## Table of maximum shift of a host atom and defect formation energy for point defects in crystals that contain titanium

The table lists the maximum shift of a host atom and defect formation energy of 6 point defects in crystals that contain titanium. All values were calculated with r2SCAN in GPAW.

| crystal | crystal structure | defect | max. shift of a host atom (Å) | defect formation energy (eV) |
|---|---|---|---|---|
| Ti | fcc | Ti interstitial, cell of 28 atoms | 0.3 | 3.35 |
| Ti3Ir | Pm-3n | Ir vacancy, cell of 31 atoms | 0.1 | 5.06 |
| ZrTiPt2Sn2 | R3m | Pt-on-Ti antisite, cell of 24 atoms | 0.1 | 3.69 |
| Zr2HfTiO8 | I-42m | O vacancy (3-fold site), cell of 23 atoms | 0.2 | 6.15 |
| TiTaSi4 | P2_1/m | Ti vacancy, cell of 23 atoms | 0.1 | 1.97 |
| YTiGe | P4/nmm | Y interstitial, cell of 25 atoms | 0.3 | 4.05 |

The highest defect formation energy belongs to the O vacancy in Zr2HfTiO8, at 6.15 eV. The lowest defect formation energy belongs to the Ti vacancy in TiTaSi4, at 1.97 eV. In this table the defect formation energy and the maximum shift of a host atom show no clear relation. The defects have no charge, and the pure elements serve as the source and sink of atoms.